### Distance to the site's neighbours, change in volume per atom and maximum atomic spin moment of point defects in crystals that contain germanium

Below are 14 point defects in crystals that contain germanium with their distance to the site's neighbours, change in volume per atom and maximum atomic spin moment. Each value was calculated in the unnamed plane-wave code with PBEsol.

| crystal | crystal structure | defect | mean distance to neighbours (Å) | change in volume (%) | max. spin moment of an atom (μB) |
|---|---|---|---|---|---|
| LaCo2Ge2 | I4/mmm | Gd-doped, cell of 25 atoms | 3.1816 | -1.4 | 6.98 |
| Ge2Sn | P3m1 | Mn-doped, cell of 24 atoms | 2.4134 | -2.5 | 3.17 |
| MnCo2Ge | Heusler | Al-doped, cell of 32 atoms | 2.4602 | -0.2 | 2.94 |
| Fe2CoGe | F-43m | Al-doped, cell of 32 atoms | 2.4521 | -0.1 | 2.67 |
| Ge3N4 | P6_3/m | Mn-doped, cell of 42 atoms | 1.8344 | 0.1 | 2.26 |
| Al2Co3GeO8 | Imm2 | Ni-doped, cell of 28 atoms | 2.0151 | -0.1 | 2.17 |
| GeO2 | rutile | V-doped, cell of 24 atoms | 1.9096 | 0.5 | 0.82 |
| LiGe2N3 | Cmc2_1 | C-doped, cell of 36 atoms | 1.8753 | 0.9 | 0.40 |
| MgGeO3 | R-3 | P-doped, cell of 40 atoms | 2.3016 | 4.5 | 0.39 |
| MgGeN2 | Pna2_1 | C-doped, cell of 32 atoms | 2.0610 | 1.1 | 0.38 |
| ZnGeO3 | Pnma | P-doped, cell of 40 atoms | 2.2647 | 4.3 | 0.30 |
| SiGeO4 | C222_1 | Sb-doped, cell of 24 atoms | 1.9834 | 7.3 | 0.21 |
| Ge2SiN4 | Pm | 12.5% O | 1.9971 | 3.4 | 0.15 |
| BaGeB2O6 | R-3 | Ga-doped, cell of 70 atoms | 1.9740 | 0.5 | 0.05 |

The largest change in volume per atom belongs to Sb-doped SiGeO4 (7.3 %). The smallest change in volume per atom belongs to Mn-doped Ge2Sn (-2.5 %). As a rule of thumb, a larger change in volume per atom comes with a smaller maximum atomic spin moment in this table. Some crystals do not follow it. Compare P-doped MgGeO3 and Ga-doped BaGeB2O6. P-doped MgGeO3 has the larger change in volume per atom, 4.5 % against 0.5 %. But its maximum atomic spin moment is larger, 0.39 μB against 0.05 μB. The 6 crystals that contain oxygen have a mean change in volume per atom of 2.8 %. The others have a mean of 0.2 %.